The band gap and electron affinity of films that contain cadmium

For 6 films that contain cadmium, the table gives the band gap and electron affinity. These are calculated values, obtained with PBE in SIESTA 5.4.2. Before these calculations, all structures had been relaxed with LDA.

| crystal | crystal structure | film | band gap (eV) | electron affinity (eV) |
|---|---|---|---|---|
| MgCdTe2(11-20) | P3m1 | 4.5 Å | 2.99 | 2.8 |
| ZnCdSe2(11-20) | P3m1 | 4.1 Å | 2.83 | 3.2 |
| ScInCdO4(11-20) | R3m | 6.8 Å | 1.74 | 3.6 |
| Zn2CdHg2Te5(010) | Cm | 6.6 Å | 1.65 | 3.3 |
| CdSnO3(0001) | R-3 | 19.7 Å | 1.51 | 4.6 |
| CdO(10-10) | wurtzite | 6.2 Å | 0.73 | 5.1 |

In this table, MgCdTe2(11-20) has the largest band gap, at 2.99 eV, and CdO(10-10) the smallest, at 0.73 eV. On the whole, a larger electron affinity goes with a smaller band gap, but not in every case. One exception is ScInCdO4(11-20), with an electron affinity of 3.6 eV and a band gap of 1.74 eV, compared with Zn2CdHg2Te5(010), with an electron affinity of 3.3 eV and a band gap of 1.65 eV. Its electron affinity is larger, but its band gap is larger. Averaged over the 3 crystals that contain oxygen, the band gap is 1.33 eV. For the rest of the table it is 2.49 eV.